**Data for crystals of two elements: band gap, mean nearest-neighbour distance, maximum zone-centre phonon frequency without LO shift and minimum optical phonon frequency**

This table holds calculated band gap, mean nearest-neighbour distance, maximum zone-centre phonon frequency without LO shift and minimum optical phonon frequency for 6 crystals of two elements. I ran the calculations in Quantum ESPRESSO 7.5 at the LDA level.

```
crystal	band gap (eV)	mean nearest-neighbour distance (Å)	max. phonon at Γ, no LO shift (cm⁻¹)	min. optical phonon at Γ (cm⁻¹)
MgO2 (Pa-3)	4.04	1.669	927.50	219.2
ZrIr3 (Cu3Au type)	0.00	2.765	215.54	144.7
NbN (I4_1md)	0.20	2.194	596.24	226.5
OsSi (P2_13)	0.49	2.362	480.73	123.0
AuRu (WC type)	0.00	2.741	217.52	105.8
SiGe3 (P-3m1)	0.00	2.395	394.97	50.6
```

I find that a larger band gap usually goes with a smaller mean nearest-neighbour distance here. One deviation concerns OsSi and NbN: with 0.49 eV against 0.20 eV, OsSi has the larger band gap, yet its mean nearest-neighbour distance, 2.362 Å, is larger than the 2.194 Å of NbN. As usual for LDA, the calculated band gaps are likely smaller than measured ones.